For each of 15 crystals of space group I4mm, the table shows the Debye temperature, mean nearest-neighbour distance and longitudinal speed of sound. These are calculated values (PET-OMat-S, UPET).

| crystal | elastic Debye temperature (K) | mean nearest-neighbour distance (Å) | longitudinal speed of sound (km/s) |
|---|---|---|---|
| ZrTiAl6 | 576 | 2.7894 | 7.3 |
| TaNbWSi6 | 547 | 2.6514 | 6.7 |
| Al3NiRu | 540 | 2.5310 | 6.8 |
| VW2Si3Ge3 | 513 | 2.6109 | 6.2 |
| NbW2Si3Ge3 | 497 | 2.6710 | 6.1 |
| Ta4Cr3RuN4 | 488 | 2.1054 | 6.2 |
| TaW2Si3Ge3 | 478 | 2.6684 | 5.8 |
| MnAl4FeMo6 | 436 | 2.6138 | 6.1 |
| MnFe2CoNi6Pd6 | 387 | 2.5432 | 4.8 |
| FeCo8Se3S5 | 368 | 2.2219 | 5.5 |
| CoCuPt | 349 | 2.5591 | 4.6 |
| TaNb3Ge4Bi2Sb2 | 322 | 2.7977 | 4.6 |
| Fe2CoPd2 | 321 | 2.5141 | 4.8 |
| AlCuAg | 270 | 2.6164 | 4.4 |
| YInAg | 203 | 3.0460 | 3.5 |

Ordering the crystals by rising longitudinal speed of sound puts them roughly in order of rising Debye temperature too. Fe2CoPd2 and CoCuPt go against this. Fe2CoPd2 has the higher longitudinal speed of sound (4.8 km/s against 4.6 km/s), yet its Debye temperature is lower (321 K against 349 K).